**Crystals that contain oxygen: volume per atom and density**

Below are volume per atom and density of 9 crystals that contain oxygen. None of the values is measured. They were computed in UPET 0.3.1 with PET-OMat-S. Mean atomic mass is derived from the formula. It is not an output of the calculations.

```
crystal    structure  volume per atom (Å³)  mean atomic mass (u)  density (g/cm³)
Hf2MoGeO8       Pmm2                10.821                  54.5             8.36
NiCuSn2O6         R3                11.638                  45.6             6.50
VCu3O4         I-42m                11.959                  38.2             5.30
NaCoO2          R-3m                 9.615                  28.5             4.92
Si3GeO8         C2/m                 8.449                  23.7             4.67
Na2CoGeO4      P-3m1                12.861                  30.2             3.90
Ba3MgP2O      P4/mmm                33.201                  73.5             3.67
K4Sb2O5         Amm2                21.762                  43.6             3.33
Mg2SiO4         Pnma                10.695                  20.1             3.12
```

Ba3MgP2O has the largest volume per atom in the table: 33.201 Å³. Si3GeO8 has the smallest: 8.449 Å³. The trend is positive. A higher mean atomic mass usually comes with a larger volume per atom. Hf2MoGeO8 and Na2CoGeO4 form an exception. Hf2MoGeO8 has a higher mean atomic mass (54.5 u against 30.2 u). Its volume per atom is smaller all the same (10.821 Å³ against 12.861 Å³). Not all of these crystals are known to be makeable. The calculations do not settle this. Some exist only on paper.